Here we summarize r2SCAN+D3(BJ) calculations in GPAW of the minimum direct gaps for 8 crystals that contain tin. Before these calculations, all structures had been relaxed with PBEsol. The column with the mean atomic mass needs no calculation, since it follows from the formula.

```
crystal            mean atomic mass (u)  minimum direct gap (eV)
SiGeSn2 (R3m)                      84.5                      0.2
ZnAg2SnS4 (I-42m)                  66.0                      0.6
MgSnSeS (R3m)                      63.5                      1.0
Si2Sn (P3m1)                       58.3                      0.3
Cu2ZnSnS4 (I-42m)                  54.9                      0.3
ZnCdSn2O6 (R3)                     51.1                      2.0
SnO2 (rutile)                      50.2                      1.7
SnSiO4 (P6_3)                      35.1                      3.8
```

The minimum direct gap is largest for SnSiO4, with 3.8 eV, and smallest for SiGeSn2, with 0.2 eV. The minimum direct gap and the mean atomic mass tend to move in opposite directions, so a larger minimum direct gap usually comes with a lower mean atomic mass. Compare MgSnSeS and Cu2ZnSnS4. The minimum direct gap is larger for MgSnSeS (1.0 eV against 0.3 eV), but the mean atomic mass of MgSnSeS is higher (63.5 u against 54.9 u), contrary to the trend. The mean minimum direct gap is 2.5 eV for the 3 crystals that contain oxygen and 0.5 eV for all others.